## Crystals of three elements: mean nearest-neighbour distance, density and formation energy

Below are mean nearest-neighbour distance, density and formation energy of 10 crystals of three elements, calculated with MACE-MPA-0 using MACE.

| crystal | structure | mean nearest-neighbour distance (Å) | density (g/cm³) | formation energy (eV/atom) |
|---|---|---|---|---|
| FePdPt2 | Pmmm | 2.7610 | 15.39 | −0.182 |
| Mn3AlIr4 | Im-3m | 2.6317 | 14.21 | −0.403 |
| Fe2PdIr | P4/mmm | 2.6568 | 12.37 | −0.023 |
| CrMo2N3 | R-3c | 2.1073 | 8.38 | −0.387 |
| Sc3InN4 | C2/m | 2.2359 | 5.40 | −1.401 |
| NaCu7O4 | C2/m | 1.8811 | 5.27 | −0.615 |
| CdCO3 | Pnma | 1.5034 | 4.62 | −1.497 |
| CaSnO2 | R3m | 2.2043 | 4.62 | −2.044 |
| AgSbS2 | R3m | 2.5046 | 4.59 | −0.097 |
| Mg3Zn5O8 | C2 | 1.9678 | 4.26 | −1.999 |

The highest density belongs to FePdPt2 (15.39 g/cm³) and the lowest to Mg3Zn5O8 (4.26 g/cm³). Crystals with a larger mean nearest-neighbour distance mostly have a higher density too. AgSbS2 breaks the pattern relative to CrMo2N3, with a larger mean nearest-neighbour distance (2.5046 Å vs 2.1073 Å) but a lower density (4.59 g/cm³ vs 8.38 g/cm³). A further case is Mg3Zn5O8, whose mean nearest-neighbour distance of 1.9678 Å is larger than the 1.5034 Å of CdCO3, even though its density of 4.26 g/cm³ is lower than the 4.62 g/cm³ of CdCO3. Averaged over the 4 crystals that contain oxygen, the density is 4.69 g/cm³, against 10.06 g/cm³ for the rest.